**Point defects in crystals that contain zirconium compared by defect formation energy, outward shift of the neighbours and maximum shift of a host atom**

For 9 point defects in crystals that contain zirconium we calculated defect formation energy, outward shift of the neighbours and maximum shift of a host atom with PET-MAD-S 1.6, using UPET, and collected the results in the table.

| crystal | crystal structure | defect | defect formation energy (eV) | mean outward shift of neighbours (Å) | max. shift of a host atom (Å) |
|---|---|---|---|---|---|
| Zr8CN7 | C2/m | Zr vacancy (site 4 of 4), cell of 31 atoms | 3.086 | 0.10 | 0.108 |
| ZrNbO4 | P-4m2 | Nb-on-Zr antisite, cell of 24 atoms | 3.428 | -0.01 | 0.186 |
| ZrTiPTe2 | – | Te-on-P antisite (next to 4 Ti and 2 Zr), sheet, cell of 20 atoms | 1.520 | 0.22 | 0.245 |
| MgZr2PbS6 | Pmm2 | Zr vacancy, cell of 29 atoms | 5.070 | 0.00 | 1.918 |
| ZrAs2 | Pnma | As vacancy (7-fold site), cell of 23 atoms | 2.326 | 0.02 | 0.162 |
| ZrRe2 | P6_3/mmc | Re vacancy (site 2 of 2), cell of 35 atoms | 1.731 | -0.04 | 0.047 |
| ZrSi | Cmcm | Zr-on-Si antisite, cell of 28 atoms | 1.849 | 0.09 | 0.170 |
| ZrHf | R-3m | Hf-on-Zr antisite, cell of 32 atoms | -0.108 | -0.01 | 0.009 |
| Zr4C3N | R-3m | N-on-C antisite (site 1 of 2), cell of 32 atoms | -1.982 | 0.01 | 0.033 |

The Zr vacancy in MgZr2PbS6 tops the table in maximum shift of a host atom with 1.918 Å, while the Hf-on-Zr antisite in ZrHf comes last with 0.009 Å. In most pairs, the crystal with the larger maximum shift of a host atom also has the higher defect formation energy. An exception appears with the Te-on-P antisite in ZrTiPTe2 (maximum shift of a host atom 0.245 Å, defect formation energy 1.520 eV) and the Zr vacancy in Zr8CN7 (maximum shift of a host atom 0.108 Å, defect formation energy 3.086 eV): the crystal with the larger maximum shift of a host atom, the Te-on-P antisite in ZrTiPTe2, has the lower defect formation energy.

The defect energies are for neutral defects, with atoms exchanged with the pure elements.